## Sulfur-doped crystals: gap between filled and empty levels and change in volume per atom

15 sulfur-doped crystals listed. Their gap between filled and empty levels and change in volume per atom were calculated with r2SCAN, run in the unnamed plane-wave code.

| crystal | crystal structure | defect | gap between filled and empty levels (eV) | change in volume (%) |
|---|---|---|---|---|
| GaAgO2 | Pna2_1 | S-doped, cell of 32 atoms | 0.383 | 2.791 |
| Y3BiO3 | C2/m | S-doped, cell of 28 atoms | 0.486 | 3.197 |
| TaBiO4 | P-1 | S-doped, cell of 24 atoms | 2.743 | 3.877 |
| Sc4AlN5 | I4/m | S-doped, cell of 30 atoms | 0.000 | 3.704 |
| SiC | zinc blende | S-doped, cell of 54 atoms | 0.029 | 1.720 |
| AlGa3P2N2 | Cm | S-doped, cell of 32 atoms | 0.000 | 4.015 |
| SrHBr | P4/nmm | S-doped, cell of 48 atoms | 0.908 | -0.269 |
| TaP | I4_1md | S-doped, cell of 36 atoms | 0.000 | -0.195 |
| YSc2InN4 | I-4m2 | S-doped, cell of 32 atoms | 0.000 | 3.490 |
| GeSb2Te4 | R3m | S-doped, cell of 28 atoms | 0.282 | -0.871 |
| Ba2MgP2 | Ibam | S-doped, cell of 30 atoms | 0.000 | -0.785 |
| MgTa2O6 | P4_2/mnm | S-doped, cell of 36 atoms | 2.397 | 3.342 |
| Ta2O5 | Cmmm | S-doped, cell of 42 atoms | 2.081 | 0.278 |
| InAs | I-4m2 | S-doped, −3% biaxial strain in the (001) plane, cell of 32 atoms | 0.000 | 0.560 |
| Ge3N4 | P31c | S-doped, cell of 28 atoms | 0.450 | 2.951 |

The change in volume per atom of S-doped AlGa3P2N2 is the largest here, 4.015 %. That of S-doped GeSb2Te4 is the smallest, -0.871 %. Checked change in volume per atom against gap between filled and empty levels. No clear relation in this set. The 4 crystals that contain nitrogen average 3.540 % in change in volume per atom. The others average 1.240 %.